Results: defect formation energy, outward shift of the neighbours and maximum shift of a host atom for point defects in crystals that contain titanium

The table below lists the defect formation energy, outward shift of the neighbours and maximum shift of a host atom of 13 point defects in crystals that contain titanium, which I calculated with PET-MAD-S 1.6 in UPET.

```
crystal      crystal structure                                                                                              defect  defect formation energy (eV)  mean outward shift of neighbours (Å)  max. shift of a host atom (Å)
Ti5Nb                   P6/mmm                                                  Nb-on-Ti antisite (14-fold site), cell of 36 atoms                         0.160                                  0.00                            0.0
TiTaAlC                 P6_3mc                                                                 Ta-on-Ti antisite, cell of 32 atoms                         0.466                                  0.01                            0.0
Ti2NbAlC2                 P3m1                                                   Nb-on-Ti antisite (site 4 of 4), cell of 48 atoms                         0.615                                  0.02                            0.0
HfTiN                     Cmmm                                                 N vacancy (next to 4 Hf and 2 Ti), cell of 23 atoms                         4.297                                  0.02                            0.0
Ti2NbN3                   Immm                                                           N vacancy (site 2 of 2), cell of 29 atoms                         1.888                                  0.00                            0.0
Zr2HfTiN4                 P2/m                                                                 Ti-on-Hf antisite, cell of 32 atoms                         0.077                                 -0.02                            0.1
Zr3TiPt4Si4                 Pm                             Ti-on-Zr antisite (next to 6 Pt, 5 Si, 2 Ti and 2 Zr), cell of 24 atoms                         0.511                                 -0.02                            0.1
TiAl2                 I4_1/amd                                         Ti-on-Al antisite (next to 8 Al and 4 Ti), cell of 24 atoms                         1.934                                  0.00                            0.1
Ti2O                 CdI2 type                                                                        Ti vacancy, cell of 26 atoms                         2.558                                  0.10                            0.1
ZrTiN2                    R-3m                                                                        Ti vacancy, cell of 27 atoms                         3.056                                  0.12                            0.1
Ti3TaSi4                  Pmmm                                                                        Ta vacancy, cell of 31 atoms                         1.261                                 -0.10                            0.2
ZrTi3P2Te4                   –                                                   Ti vacancy (site 2 of 3), sheet, cell of 19 atoms                         3.527                                  0.10                            0.5
TiSiC2                     R3m  Si-on-C antisite (next to 1 Si and 3 Ti), −1% biaxial strain in the (0001) plane, cell of 64 atoms                         4.396                                  0.32                            0.5
```

On the whole, the defect formation energy is higher where the outward shift of the neighbours is larger. The Nb-on-Ti antisite in Ti5Nb and the Ta vacancy in Ti3TaSi4 go against this. The Nb-on-Ti antisite in Ti5Nb has the larger outward shift of the neighbours of the two, 0.00 Å compared with -0.10 Å, but its defect formation energy, 0.160 eV, is lower than the 1.261 eV of the Ta vacancy in Ti3TaSi4.

All defects here are neutral. Energies refer to atoms exchanged with the pure elements.